## Distance to the site's neighbours, substitution energy and change in volume per atom of point defects in crystals that contain magnesium

We worked through 13 point defects in crystals that contain magnesium in SevenNet, computing the distance to the site's neighbours, substitution energy and change in volume per atom of each with SevenNet-l3i5, and the results went into the table below.

```
crystal       crystal structure                                                               defect  mean distance to neighbours (Å)  substitution energy (eV)  change in volume (%)
MgZnSn2O6                    R3                                           Cu-doped, cell of 40 atoms                            2.066                      2.27                -0.036
MgZnO2                     R-3m  N-doped, +2.4% biaxial strain in the (0001) plane, cell of 28 atoms                            2.125                      4.42                -0.007
Mg                          hcp                                           Ag-doped, cell of 36 atoms                            3.116                     -0.35                -1.277
Mg2Zn2Hg3Te7                 Cm                                           Al-doped, cell of 28 atoms                            2.689                      0.07                 0.341
MgTa2O6                P4_2/mnm                                           Ag-doped, cell of 36 atoms                            2.270                      6.40                 2.151
MgIn2S4                  spinel                                           Na-doped, cell of 28 atoms                            2.641                      1.14                 1.786
Mg2Cd3Te5                   R3m                                           Ga-doped, cell of 30 atoms                            2.718                      0.45                -0.963
Mg3Zn2O5                   R-3m                                            N-doped, cell of 40 atoms                            2.103                      4.31                -0.179
MgCd5Te3Se3                P3m1                                           As-doped, cell of 36 atoms                            2.592                      1.06                -1.060
MgO                        R-3m   N-doped, −2.4% biaxial strain in the (111) plane, cell of 32 atoms                            2.105                      5.66                 0.668
SrMg2FeH8                 P-3m1                                           Bi-doped, cell of 36 atoms                            2.212                      2.26                 4.880
Mg2Zn3O5                    R3m                                           As-doped, cell of 40 atoms                            2.292                      4.85                 3.566
MgGeP2                    I-42d                                           Sn-doped, cell of 32 atoms                            2.739                      1.45                 2.078
```

Of all the crystals, Ag-doped Mg had the largest distance to the site's neighbours, 3.116 Å, and Cu-doped MgZnSn2O6 had the smallest distance to the site's neighbours, 2.066 Å. Crystals whose substitution energy was higher usually had a distance to the site's neighbours that was smaller, with some exceptions. Ag-doped MgTa2O6 and Cu-doped MgZnSn2O6 were among the cases that broke the trend. With 6.40 eV, Ag-doped MgTa2O6 had a substitution energy that was higher than the 2.27 eV of Cu-doped MgZnSn2O6, and still its distance to the site's neighbours of 2.270 Å was larger than the 2.066 Å of Cu-doped MgZnSn2O6.